# Calculated formation energy and mean nearest-neighbour distance for crystals of space group Pm

This table covers 8 crystals of space group Pm. Their formation energy and mean nearest-neighbour distance were calculated in VASP at the PBE+D3(BJ) level.

\begin{tabular}{lrr}
\hline
crystal & formation energy (eV/atom) & mean nearest-neighbour distance (Å) \\
\hline
InBi2SbTe6 & -0.204 & 3.03 \\
InSb3Te6 & -0.156 & 3.00 \\
Bi2SbAsTe5Se & -0.152 & 2.95 \\
Sc2Sb2Te5Se & -0.730 & 2.85 \\
WMo3Te8 & -0.206 & 2.73 \\
Sn2Se3S & -0.402 & 2.67 \\
ZrWTe2S2 & -0.777 & 2.59 \\
Nb2W2Te2SeS5 & -0.791 & 2.49 \\
\hline
\end{tabular}

Broadly, a higher formation energy goes with a larger mean nearest-neighbour distance in this set. Bi2SbAsTe5Se runs against this trend: its formation energy is higher than that of InBi2SbTe6 (−0.152 eV/atom against −0.204 eV/atom), yet its mean nearest-neighbour distance, at 2.95 Å, is smaller than the 3.03 Å of InBi2SbTe6. The largest mean nearest-neighbour distance in the table belongs to InBi2SbTe6 (3.03 Å), the smallest to Nb2W2Te2SeS5 (2.49 Å).